The table below gives the volume per atom, minimum optical phonon frequency, maximum zone-centre phonon frequency without LO shift and formation energy for 11 crystals that contain lead. All values were obtained from SevenNet-l3i5+D3(BJ) calculations carried out in SevenNet.

| crystal | volume per atom (Å³) | min. optical phonon at Γ (cm⁻¹) | max. phonon at Γ, no LO shift (cm⁻¹) | formation energy (eV/atom) |
|---|---|---|---|---|
| SiPbP2 (P3m1) | 24.71 | 37.2 | 505.1 | 0.0577 |
| SnPbO2 (P4mm) | 18.55 | 95.3 | 426.3 | -1.2779 |
| Ba7CaPb8O24 (Pm-3m) | 16.06 | -159.4 | 602.7 | -1.7550 |
| LaTaPb2O6 (R-3) | 15.53 | 49.2 | 739.1 | -2.3695 |
| Ba2SnPbO6 (Fm-3m) | 15.35 | -100.7 | 671.3 | -2.0430 |
| SrCaPb2O6 (P4/mmm) | 15.29 | -228.0 | 643.0 | -1.6254 |
| ZrHfPb2O6 (R3m) | 14.66 | -94.3 | 792.5 | -2.5590 |
| SrHf2PbO6 (Fm-3m) | 14.06 | -159.2 | 841.0 | -3.0333 |
| TiSnPb2O6 (P4/mmm) | 13.03 | -173.2 | 732.9 | -1.9016 |
| GePbO4 (Cmmm) | 11.95 | 73.3 | 677.1 | -1.2141 |
| LiPbBO4 (I-4) | 11.82 | 157.9 | 875.3 | -1.7057 |

- With a maximum zone-centre phonon frequency without LO shift of 875.3 cm⁻¹, LiPbBO4 stands at the upper end of the range, while SnPbO2, at 426.3 cm⁻¹, marks the lower end.
- The maximum zone-centre phonon frequency without LO shift and the volume per atom are inversely correlated: where the maximum zone-centre phonon frequency without LO shift is higher, the volume per atom is usually smaller.
- For ZrHfPb2O6 and GePbO4 the trend is reversed: ZrHfPb2O6 has the higher maximum zone-centre phonon frequency without LO shift of the two (792.5 cm⁻¹ against 677.1 cm⁻¹), while its volume per atom is larger (14.66 Å³ against 11.95 Å³).

Negative values in the phonon table should be read as imaginary frequencies. Their presence shows that the structure, as given, is not dynamically stable.